Listed below are 9 point defects in crystals that contain magnesium with their maximum gap near the Fermi level, change in volume per atom and distance to the site's neighbours. All values were computed with PBE using Quantum ESPRESSO 7.5.

```
crystal	crystal structure	defect	max. gap near the Fermi level (eV)	change in volume (%)	mean distance to neighbours (Å)
MgZn4CdO6	P3m1	Al-doped, cell of 36 atoms	0.377	-0.469	1.82
Mg3Zn2CdO6	P3m1	Al-doped, cell of 36 atoms	0.696	-0.508	1.82
MgSeO	R3	N-doped, cell of 24 atoms	0.928	0.594	2.04
MgZn4O5	Cm	Ga-doped, cell of 30 atoms	1.056	0.753	1.91
Mg2BeCd2Te5	R3m	As-doped, cell of 30 atoms	1.327	-1.854	2.56
MgZnO2	P-4m2	F-doped, cell of 32 atoms	1.751	2.049	2.20
Mg4Zn3O7	R3m	11.1% Ga	1.831	1.418	2.08
Mg4SiGeO8	P3m1	12.5% Ag	2.203	3.624	2.34
MgO	rock salt	Cl-doped, cell of 54 atoms	4.191	4.566	2.38
```

- Where the distance to the site's neighbours is larger, the maximum gap near the Fermi level is mostly larger too.
- Compare As-doped Mg2BeCd2Te5 and Mg4Zn3O7 with 11.1% Ga. The distance to the site's neighbours is larger for As-doped Mg2BeCd2Te5 (2.56 Å) than for Mg4Zn3O7 with 11.1% Ga (2.08 Å), while the maximum gap near the Fermi level is smaller for As-doped Mg2BeCd2Te5 (1.327 eV) than for Mg4Zn3O7 with 11.1% Ga (1.831 eV).
- Dividing the table by whether the crystals contain zinc gives 5 crystals with a mean distance to the site's neighbours of 1.97 Å and a remainder with a mean of 2.33 Å.